## Films with (010) faces: mean nearest-neighbour distance and surface energy

Below are 10 films with (010) faces with their mean nearest-neighbour distance and surface energy. All values come from SevenNet-0 calculations run in SevenNet.

```
crystal         crystal structure    film  mean nearest-neighbour distance (Å)  surface energy (J/m²)
ZrHfSi2(010)               Pmc2_1  15.9 Å                                2.585                   2.11
FeCoNi(010)                  Imm2   8.8 Å                                2.450                   2.06
Fe5Ni(010)                   Cmmm   3.9 Å                                2.318                   1.47
NiPdSiGe(010)              Pmc2_1  17.7 Å                                2.381                   1.39
PdPtSi2(010)               Pmc2_1  18.2 Å                                2.426                   1.28
TaWSi4(010)                  Cmmm  15.9 Å                                2.606                   1.19
YSc2N3(010)                  Immm   9.4 Å                                2.265                   1.11
YScAlInN4(010)                 Cm   7.0 Å                                1.977                   0.99
NiPt3Si4(010)              P2_1/m   5.3 Å                                2.343                   0.94
TiSiO4(010)                  Cmmm   6.4 Å                                1.795                   0.62
```

The mean nearest-neighbour distance is largest for TaWSi4(010) and smallest for TiSiO4(010), with values of 2.606 Å and 1.795 Å. Sorting by mean nearest-neighbour distance roughly sorts by surface energy too: a larger mean nearest-neighbour distance mostly goes with a higher surface energy. Compare TaWSi4(010) and Fe5Ni(010): the mean nearest-neighbour distance of TaWSi4(010) is larger (2.606 Å against 2.318 Å), while its surface energy of 1.19 J/m² is lower than the 1.47 J/m² of Fe5Ni(010). A further case is NiPt3Si4(010) against YSc2N3(010): mean nearest-neighbour distance of 2.343 Å for NiPt3Si4(010) and 2.265 Å for YSc2N3(010), so NiPt3Si4(010) has the larger mean nearest-neighbour distance, whereas the surface energy of NiPt3Si4(010) is lower (0.94 J/m² against 1.11 J/m²). The mean nearest-neighbour distance hardly separates ZrHfSi2(010) (2.585 Å) from TaWSi4(010) (2.606 Å). The surface energy does, at 2.11 J/m² against 1.19 J/m².